### Density and formation energy across crystals that contain strontium

The rows hold 9 crystals that contain strontium. Their density and formation energy are calculated values, obtained with PBEsol in VASP. The mean atomic mass is not a calculated result. It follows from the formula.

\begin{tabular}{lrrrr}
\hline
crystal & structure & mean atomic mass (u) & density (g/cm³) & formation energy (eV/atom) \\
\hline
SrCaRu2O6 & Fm-3m & 42.6 & 5.998 & -1.837 \\
BaSrTiSnO6 & F-43m & 48.8 & 6.226 & -2.780 \\
Sr2TiPbO6 & P4/mmm & 52.6 & 6.481 & -2.448 \\
Sr2ZrHfO6 & P4mm & 54.1 & 6.427 & -3.419 \\
SrCu2Si2 & I4/mmm & 54.2 & 5.330 & -0.400 \\
Sr2HfSnO6 & C2/m & 56.8 & 7.068 & -2.943 \\
SrWO3 & cubic perovskite & 63.9 & 8.459 & -2.476 \\
CsSr2AsCl2 & P-6m2 & 75.7 & 3.783 & -1.701 \\
Sr2TaAlSe6 & C2/m & 85.7 & 5.812 & -1.149 \\
\hline
\end{tabular}

Where the density is higher, the formation energy is mostly lower. One exception is SrWO3. Its density is higher than that of Sr2ZrHfO6, 8.459 g/cm³ against 6.427 g/cm³. Yet its formation energy is higher, -2.476 eV/atom against -3.419 eV/atom.

Some of these crystals exist only on paper. Calculations of this kind do not show which ones can be made.